### Films with (010) faces that contain oxygen compared by surface energy, band gap and mean nearest-neighbour distance

For 8 films with (010) faces that contain oxygen, the table gives surface energy, band gap and mean nearest-neighbour distance. Everything in it was computed with r2SCAN in the unnamed code.

```
crystal          crystal structure    film  surface energy (J/m²)  band gap (eV)  mean nearest-neighbour distance (Å)
Al2SiGeO7(010)                  Cm  11.8 Å                    1.9            3.7                                1.706
MgZnO2(010)                 Pmc2_1  16.8 Å                    1.4            2.2                                1.940
TiGeO4(010)                   Cmmm  16.1 Å                    1.2            1.5                                1.875
Ag2O3(010)                    Fdd2   6.5 Å                    1.2            0.3                                1.966
Na2LiRh3O6(010)               C2/m   4.7 Å                    2.1            0.0                                2.064
TiNbO4(010)                   Cmmm  10.0 Å                    0.7            0.0                                1.933
HfNbO4(010)                   Pmmn   5.4 Å                    1.5            0.0                                2.038
NbWO4(010)                    Cmmm  14.1 Å                    1.3            0.0                                1.960
```

MgZnO2(010) and TiNbO4(010) are practically tied on mean nearest-neighbour distance (1.940 Å vs. 1.933 Å), while the band gap differs clearly (2.2 eV vs. 0.0 eV). Broadly, the crystals with a larger mean nearest-neighbour distance are the ones with a smaller band gap, though there are exceptions. Ag2O3(010) doesn't fit that tendency. Its mean nearest-neighbour distance is larger than that of TiNbO4(010) (1.966 Å against 1.933 Å), yet its band gap is larger (0.3 eV against 0.0 eV). Averaged over the 3 crystals that contain niobium, the band gap is 0.0 eV, compared with 1.5 eV for the others.